**Crystals of three elements: volume per atom and density**

The table that follows gathers 21 crystals of three elements together with their volume per atom and density. The values are not measured but calculated, with PET-OMat-S+D3(BJ) as implemented in UPET. I have included the mean atomic mass for reference. It is taken from the formula, not computed.

```
crystal               mean atomic mass (u)  volume per atom (Å³)  density (g/cm³)
TiGeO4 (P2_1)                         30.7                  16.6             3.08
ScAgCl4 (P2/m)                        49.1                  24.6             3.31
AlCuS2 (I-42d)                        38.7                  18.0             3.56
CaTiO3 (P4mm)                         27.2                  11.9             3.81
Ca2SiO4 (I4/mmm)                      24.6                  10.6             3.85
SiSeS (P2/m)                          46.4                  19.8             3.89
Al3InSe4 (P1)                         64.0                  25.5             4.17
Sc3AlN4 (P2_1/m)                      27.2                  10.5             4.30
Ca2BiI (P3m1)                        104.0                  39.0             4.43
BaMg2Sb2 (P-3m1)                      85.9                  31.7             4.50
CuInS2 (I-42d)                        60.6                  20.9             4.82
BaSnF4 (P4/nmm)                       55.3                  17.5             5.26
YNbO4 (P2/c)                          41.0                  12.4             5.51
ZnPbI4 (P3m1)                        130.0                  35.8             6.03
ScAgSe2 (P2_12_12_1)                  77.7                  21.4             6.03
PtSnS4 (P2/m)                         73.7                  19.8             6.17
CuAgI2 (P2_1/m)                      106.3                  27.2             6.49
GaInN2 (Pmc2_1)                       53.1                  13.5             6.54
MoTe4Br (P-1)                        114.4                  28.8             6.60
W2MoS6 (Cm)                           72.9                  17.6             6.88
ReTeS (F-43m)                        115.3                  20.9             9.16
```

The largest volume per atom in the table belongs to Ca2BiI and the smallest to Sc3AlN4. There is a tendency, though not a strict one, for the volume per atom to increase with the mean atomic mass. Consider W2MoS6 and ScAgCl4. The mean atomic mass is 72.9 u for W2MoS6 and 49.1 u for ScAgCl4, so W2MoS6 has the higher mean atomic mass. Its volume per atom, however, is smaller: 17.6 Å³, as against 24.6 Å³.